For 10 crystals that contain cerium, the mean nearest-neighbour distance, density and maximum atomic spin moment given below were obtained from PBE calculations performed in VASP 6.6.1. Calculated volumes at the PBE level are usually slightly larger than measured, and the densities are accordingly slightly too low. Calculations of this kind do not establish whether all of these crystals can be made, and some of them exist only on paper.

| crystal | structure | mean nearest-neighbour distance (Å) | density (g/cm³) | max. spin moment of an atom (μB) |
|---|---|---|---|---|
| Na2CeTe2F | Cmmm | 2.8285 | 4.0 | 0.998 |
| CeClO | Cmme | 2.6382 | 5.5 | 0.949 |
| Ce2TeO2 | I4/mmm | 2.5832 | 6.9 | 0.928 |
| CeCu2SiGe | I4mm | 2.5519 | 7.2 | 0.435 |
| CeCo2GeSn | I4mm | 2.5221 | 8.1 | 0.541 |
| CeIrSi3 | I4mm | 2.5186 | 7.8 | 0.425 |
| CeZnCuP2 | P3m1 | 2.5078 | 5.9 | 0.820 |
| CeGd2O3 | I-4m2 | 2.3204 | 7.0 | 6.855 |
| Ce2LuScO6 | P3m1 | 2.2351 | 7.0 | 0.921 |
| CeNO4 | I4_1/amd | 1.5680 | 4.9 | 0.923 |

A higher density generally goes with a smaller maximum atomic spin moment in this set. The tendency does not hold for CeGd2O3 relative to CeNO4: with 7.0 g/cm³ against 4.9 g/cm³, CeGd2O3 has the higher density, but its maximum atomic spin moment of 6.855 μB is larger than that of CeNO4, 0.923 μB. Although the density of Ce2TeO2 (6.9 g/cm³) is close to that of CeGd2O3 (7.0 g/cm³), the maximum atomic spin moment is 0.928 μB for Ce2TeO2 and 6.855 μB for CeGd2O3. With 6.855 μB, CeGd2O3 shows the largest maximum atomic spin moment of the crystals listed, whereas CeIrSi3 shows the smallest maximum atomic spin moment, 0.425 μB.